We ran PET-OMat-S calculations in UPET for 16 crystals of three elements, and the table shows the resulting formation energy and density.

```
crystal    structure  formation energy (eV/atom)  density (g/cm³)
AgAu3Pt           P1                      -0.023             17.1
Fe4Ni7Pt5       Cmm2                      -0.169             13.1
Pt8Si7Ge          Pm                      -0.638             12.3
Fe2Ni5Pt        Pmm2                      -0.123             10.6
Ni2CuSn       P4/mmm                      -0.075              9.3
DyFeCo4        P-6m2                      -0.129              9.1
HfCo2Si2      I4/mmm                      -0.754              8.8
GdCuSn        P6_3mc                      -0.608              8.5
LaNi3Sn2      P6/mmm                      -0.333              8.2
CdNiSb4       P2_1/c                      -0.012              7.3
AgInTe2      P-42_1m                      -0.155              6.6
CuBiTe2          R3m                      -0.004              6.6
Ca2AuN          Cmcm                      -0.839              6.0
ScVAs2          R-3m                      -0.754              5.6
Ti2AlC           R3m                      -0.716              4.0
Mg14GaW         Amm2                       0.126              2.9
```

Among the crystals in the table, AgAu3Pt has the highest density at 17.1 g/cm³, and Mg14GaW has the lowest at 2.9 g/cm³. If you compare density with formation energy row by row, no consistent trend shows up. The mean density is 13.3 g/cm³ for the 4 crystals that contain platinum and 6.9 g/cm³ for all the others.